The table lists the maximum gap near the Fermi level, distance to the site's neighbours and change in volume per atom of 12 point defects in crystals that contain sulfur, calculated with rVV10 in the unnamed plane-wave code.

```
crystal      crystal structure                      defect  max. gap near the Fermi level (eV)  mean distance to neighbours (Å)  change in volume (%)
GeS2                  P4_2/nmc  Si-doped, cell of 24 atoms                                0.79                           2.1815                -0.785
SnS2                 CdI2 type  Ni-doped, cell of 27 atoms                                0.56                           2.3647                -2.345
HfS2                 CdI2 type  Ru-doped, cell of 27 atoms                                0.89                           2.4760                -2.307
WS2                   P6_3/mmc  Zr-doped, cell of 24 atoms                                0.42                           2.5270                 2.154
GaS                       R-3m  Cd-doped, cell of 28 atoms                                0.78                           2.5685                 0.864
WMoSe2S2                    Pm  Cl-doped, cell of 24 atoms                                0.60                           2.5703                -0.257
Sb2S3                     Pnma  Au-doped, cell of 40 atoms                                0.46                           2.5716                -0.023
HfS3                    P2_1/m  Zr-doped, cell of 48 atoms                                1.17                           2.6659                 0.161
As2S3                     C2/m                    12.5% Sn                                0.71                           2.6762                 1.866
BiS2                      C2/m   I-doped, cell of 36 atoms                                0.37                           2.9365                 2.328
Ge8Te3Se3S2                 Pm                    6.25% Bi                                0.41                           2.9935                 0.847
GeSb2Te3S                  R3m  Bi-doped, cell of 28 atoms                                0.28                           3.0359                 1.932
```

On the whole, entries whose distance to the site's neighbours is larger also show a larger change in volume per atom. Compare Zr-doped HfS3 and Zr-doped WS2: Zr-doped HfS3 has the larger distance to the site's neighbours, 2.6659 Å against 2.5270 Å, yet its change in volume per atom of 0.161 % is smaller than the 2.154 % found for Zr-doped WS2. The largest distance to the site's neighbours in the table belongs to Bi-doped GeSb2Te3S (3.0359 Å), the smallest to Si-doped GeS2 (2.1815 Å).